Calculations with PBE in Quantum ESPRESSO 7.5 give the band gap and mean nearest-neighbour distance shown here. The set holds 10 crystals that contain zirconium. One column is different. The mean atomic mass comes from the formula, not from the calculations.

<table>
<tr><th>crystal</th><th>structure</th><th>band gap (eV)</th><th>mean atomic mass (u)</th><th>mean nearest-neighbour distance (Å)</th></tr>
<tr><td>ZrTiS4</td><td>P2_12_12</td><td>0.61</td><td>44.6</td><td>2.391</td></tr>
<tr><td>ZrAl3</td><td>I4/mmm</td><td>0.00</td><td>43.0</td><td>2.799</td></tr>
<tr><td>ZrHfHg2Si2</td><td>P-3m1</td><td>0.00</td><td>121.2</td><td>2.802</td></tr>
<tr><td>Sr2ZrTiO6</td><td>Pmm2</td><td>2.56</td><td>41.0</td><td>2.088</td></tr>
<tr><td>Zr5Bi3Sb</td><td>P6_3/mcm</td><td>0.00</td><td>133.9</td><td>2.973</td></tr>
<tr><td>ZrHf2GeO8</td><td>P2</td><td>3.69</td><td>54.1</td><td>1.994</td></tr>
<tr><td>Zr4SeS7</td><td>R3m</td><td>0.37</td><td>55.7</td><td>2.587</td></tr>
<tr><td>ZrGe2SnO6</td><td>Fm-3m</td><td>1.57</td><td>45.1</td><td>2.206</td></tr>
<tr><td>ZrSiN2O</td><td>Cc</td><td>3.35</td><td>32.7</td><td>1.740</td></tr>
<tr><td>ZrS</td><td>WC type</td><td>0.00</td><td>61.6</td><td>2.641</td></tr>
</table>

Look at band gap and mean nearest-neighbour distance side by side. A larger band gap usually comes with a smaller mean nearest-neighbour distance. ZrHf2GeO8 goes against this. Its band gap is larger than that of ZrSiN2O, 3.69 eV against 3.35 eV. Yet its mean nearest-neighbour distance is larger: 1.994 Å against 1.740 Å. Group the crystals by whether they contain oxygen. There are 4 that do, with a mean band gap of 2.79 eV. The others have a mean of 0.16 eV.